### Table of mean nearest-neighbour distance, minimum direct gap, electron affinity and surface energy for films with (010) faces

The table lists the mean nearest-neighbour distance, minimum direct gap, electron affinity and surface energy of 8 films with (010) faces, calculated with PBE in CP2K.

| crystal | crystal structure | film | mean nearest-neighbour distance (Å) | minimum direct gap (eV) | electron affinity (eV) | surface energy (J/m²) |
|---|---|---|---|---|---|---|
| YTaO4(010) | P2_1/c | 9.9 Å | 1.9510 | 3.810 | 3.51 | 0.889 |
| HfTiO4(010) | P2_1/m | 7.3 Å | 1.8775 | 3.508 | 4.10 | 0.547 |
| ZrHfO4(010) | Cmmm | 6.9 Å | 2.0033 | 3.607 | 3.89 | 0.703 |
| PbCO3(010) | Pnma | 7.9 Å | 1.5368 | 3.475 | 3.32 | 0.370 |
| AlAgSeS(010) | Cc | 12.2 Å | 2.3773 | 1.793 | 4.15 | 0.354 |
| TiGeO4(010) | Cmmm | 9.6 Å | 1.9057 | 0.651 | 6.97 | 0.979 |
| GaInN2(010) | Pmc2_1 | 5.9 Å | 1.9844 | 0.941 | 4.26 | 1.272 |
| ZrHfTi2O8(010) | Imm2 | 10.1 Å | 1.9198 | 1.784 | 5.39 | 0.810 |

Across the table, the minimum direct gap largely falls as the electron affinity rises. Compare ZrHfO4(010) and PbCO3(010): electron affinity 3.89 eV and 3.32 eV, minimum direct gap 3.607 eV and 3.475 eV. Despite the larger electron affinity, ZrHfO4(010) has the larger minimum direct gap.